Listed below are 9 crystals of two elements with their band gap, density and volume per atom. The values were calculated in VASP 6.6.1 at the revPBE+D4 level. The mean atomic mass was obtained from the formula of each crystal, not from the calculations. Band gaps calculated with revPBE+D4 are usually smaller than measured ones.

| crystal | structure | band gap (eV) | mean atomic mass (u) | density (g/cm³) | volume per atom (Å³) |
|---|---|---|---|---|---|
| K2S | antifluorite | 2.46 | 36.8 | 1.73 | 35.2 |
| HgSe | zinc blende | 0.00 | 139.8 | 7.87 | 29.5 |
| SnSe | rock salt | 0.70 | 98.8 | 6.21 | 26.4 |
| InSe | C2/m | 0.58 | 96.9 | 6.29 | 25.6 |
| GaAs | zinc blende | 0.64 | 72.3 | 5.35 | 22.4 |
| NaCl | CsCl type | 4.22 | 29.2 | 2.25 | 21.5 |
| ZnS | wurtzite | 2.41 | 48.7 | 4.20 | 19.3 |
| CeO2 | fluorite | 1.93 | 57.4 | 7.14 | 13.3 |
| NiO | rock salt | 2.66 | 37.3 | 6.77 | 9.2 |

In most cases, a higher mean atomic mass went with a smaller band gap. The tendency did not hold for SnSe and InSe. SnSe had a mean atomic mass of 98.8 u and a band gap of 0.70 eV, while InSe had 96.9 u and 0.58 eV, so the higher mean atomic mass came with the larger band gap.